Listed below are volume per atom, band gap and effective electron mass of 6 crystals that contain zirconium. All values were calculated with r2SCAN using the unnamed code.

| crystal | volume per atom (Å³) | band gap (eV) | electron mass (mₑ) |
|---|---|---|---|
| Zr2HfTiSe8 (P-4m2) | 23.4 | 0.327 | 0.18 |
| ZrHf5Ni3Pt3Ge6 (Pmm2) | 17.9 | 0.450 | 0.61 |
| ZrZnCu2Se4 (I-4) | 23.1 | 1.067 | 0.59 |
| Zr2TiO6 (P-3m1) | 10.4 | 2.328 | 2.04 |
| BaZr2PbO6 (Pmm2) | 14.8 | 3.907 | 0.72 |
| BaSrZrHfO6 (P2/m) | 14.3 | 3.939 | 0.54 |

Of all entries, BaSrZrHfO6 has the largest band gap (3.939 eV) and Zr2HfTiSe8 the smallest (0.327 eV). Crystals with a larger volume per atom mostly have a smaller band gap. ZrZnCu2Se4 and ZrHf5Ni3Pt3Ge6 go against this tendency. The volume per atom of ZrZnCu2Se4 is 23.1 Å³ and that of ZrHf5Ni3Pt3Ge6 is 17.9 Å³, but the band gap of ZrZnCu2Se4, 1.067 eV, is larger than that of ZrHf5Ni3Pt3Ge6, 0.450 eV. Split by whether they contain oxygen, the crystals give mean band gaps of 3.391 eV for the 3 that do and 0.615 eV for the others.